Results for crystals of three elements: elastic constant C11, formation energy and elastic constant C13

We calculated the elastic constant C11, formation energy and elastic constant C13 of 10 crystals of three elements with PBEsol. The runs were done in VASP 6.6.1. The table below collects the results.

| crystal | structure | C11 (GPa) | formation energy (eV/atom) | C13 (GPa) |
|---|---|---|---|---|
| ScAgS2 | P3m1 | 114.09 | -1.24 | 65.1 |
| Sc2InN3 | P3m1 | 228.93 | -1.15 | 94.8 |
| LiTaSe2 | P6_3/mmc | 170.11 | -1.05 | 41.0 |
| MgZnSe2 | R-3m | 124.08 | -0.81 | 43.0 |
| CaNi2Ge2 | I4/mmm | 167.52 | -0.59 | 79.3 |
| TiAg4S4 | I-42m | 100.33 | -0.48 | 45.6 |
| HgZnTe2 | P3m1 | 66.67 | -0.24 | 28.4 |
| Hg5Te2Se3 | R3m | 69.64 | -0.16 | 32.8 |
| B2CS | R3m | 530.08 | -0.08 | 88.0 |
| CuAgGe2 | P-3m1 | 124.62 | 0.11 | 64.0 |

No systematic dependence of the elastic constant C13 on the formation energy appears in these data. CuAgGe2 has the highest formation energy in the table, at 0.11 eV/atom. ScAgS2 has the lowest, at -1.24 eV/atom.